Below are calculated values for 10 crystals of space group P-3m1. The table gives the band gaps, computed with HSE06 in VASP. Relaxation of the structures was done earlier, with PBE+D3(BJ). The formula alone gives the mean atomic mass. No calculation was needed for it.

| crystal | band gap (eV) | mean atomic mass (u) |
|---|---|---|
| Al2GaN3 | 3.675 | 27.6 |
| SiSn3S8 | 1.783 | 53.4 |
| TiSnS4 | 1.074 | 49.1 |
| SiSn4Se10 | 0.869 | 86.2 |
| SiSn3Se8 | 0.859 | 84.7 |
| W2TeS3 | 0.715 | 98.6 |
| WAsBr | 0.000 | 112.9 |
| HfVS4 | 0.000 | 59.6 |
| GaTlTeSe | 0.000 | 120.2 |
| SiSn3Te8 | 0.000 | 117.1 |

- Only one element differs along SiSn3S8 1.783 eV, SiSn3Se8 0.859 eV, SiSn3Te8 0.000 eV, each time one row further down the group. Each step lowers the band gap.
- The band gap and the mean atomic mass tend to move in opposite directions. A larger band gap usually comes with a lower mean atomic mass.
- Compare W2TeS3 with HfVS4. The band gap is 0.715 eV for W2TeS3 and 0.000 eV for HfVS4. The mean atomic mass is 98.6 u for W2TeS3 and 59.6 u for HfVS4, so it is higher for the crystal with the larger band gap.